Each of the 7 crystals of four elements in this table has its effective electron mass and band gap given, calculated with WC in SIESTA. Before these calculations, the structures had been relaxed with PBE. The band gaps here are from WC, which usually underestimates them compared with measurement.

```
crystal             electron mass (mₑ)  band gap (eV)
ZnCdC2O6 (R-3)                     0.7          3.041
LaLuAl2O6 (R32)                    1.6          4.762
Cr3AlCd2S8 (R-3m)                  0.3          0.739
CrAl3Cd2S8 (R-3m)                  0.6          1.319
CrAlCdS4 (Imma)                    0.4          1.024
Ba2SrZr3O9 (P-3m1)                 0.5          3.029
Ba2TaGaO6 (P4/mmm)                 0.4          1.123
```

Crystals with a larger effective electron mass mostly have a larger band gap too. CrAl3Cd2S8 and Ba2SrZr3O9 go against this. CrAl3Cd2S8 has the larger effective electron mass, 0.6 mₑ to 0.5 mₑ, while its band gap of 1.319 eV is smaller than the 3.029 eV of Ba2SrZr3O9.